# Density of states near the Fermi level and work function in a set of films that contain gallium

For 8 films that contain gallium, the density of states near the Fermi level and work function were calculated with r2SCAN using the unnamed plane-wave code. The results are collected in the following table. All calculations used structures that had previously been relaxed with PBEsol.

```
crystal          crystal structure    film  DOS within 0.2 eV of the Fermi level (states/eV per atom)  work function (eV)
AlGaNi4Re2(100)               C2/m   7.1 Å                                                       1.23                4.71
Zr2Ga(101)                  I4/mcm   8.4 Å                                                       0.97                3.58
TiGaNi(10-10)                P-62m   5.8 Å                                                       0.94                4.32
Ga4Ru3(001)                   C2/m   9.6 Å                                                       0.80                4.25
YGa3Pt(100)                  I-4m2   8.1 Å                                                       0.42                4.19
Ga3Ir(100)                P4_2/mnm  13.0 Å                                                       0.35                4.83
GaAl3As4(11-20)              P-3m1   7.5 Å                                                       0.29                5.59
GaIn3Te4(010)                  P-1  13.9 Å                                                       0.24                4.17
```

Among the entries, GaAl3As4(11-20) has the largest work function, at 5.59 eV, and Zr2Ga(101) has the smallest work function, at 3.58 eV. Knowledge of the work function of a crystal in this table gives little indication of its density of states near the Fermi level. The crystals Ga4Ru3(001) and GaIn3Te4(010) have nearly the same work function (4.25 eV and 4.17 eV) but clearly different values of density of states near the Fermi level (0.80 states/eV per atom and 0.24 states/eV per atom).